Using SevenNet with SevenNet-0, we computed the elastic constant C44, elastic constant C13 and formation energy of 11 crystals that contain manganese, and the table reports the results.

```
crystal     structure  C44 (GPa)  C13 (GPa)  formation energy (eV/atom)
MnFeMo4B4        P4/m        107        256                     -0.5118
MnAl3Ni4        Im-3m         77        139                     -0.4892
Mn2Co3Ni3        P4mm         66         82                     -0.0135
Mn2FePt9       P4/mmm         57        204                     -0.2620
Mn2FePd9       P4/mmm         56         94                     -0.1633
MnFeNiPd         P4mm         52         75                      0.0699
Mn2ZnNi        P4/mmm         52         78                     -0.0513
NbMnFe4        P6_3mc         50        104                     -0.0978
MgMn5Se3S3       P3m1         14         40                     -0.5886
Mn2HgTe2Se       P3m1          8         34                     -0.1816
KMnCuN2         P-4m2          4         30                     -0.0824
```

As a rule, though not without exceptions, the crystals with the higher elastic constants C13 also show the higher elastic constants C44. NbMnFe4 runs against this trend. Its elastic constant C13 is higher than that of Mn2Co3Ni3 (104 GPa against 82 GPa), yet its elastic constant C44 is lower (50 GPa against 66 GPa).

A mean elastic constant C44 of 64 GPa is found for the 5 crystals that contain iron, compared with 37 GPa for the rest. Of all entries, MnFeMo4B4 shows the highest elastic constant C44 and KMnCuN2 the lowest, at 107 GPa and 4 GPa respectively.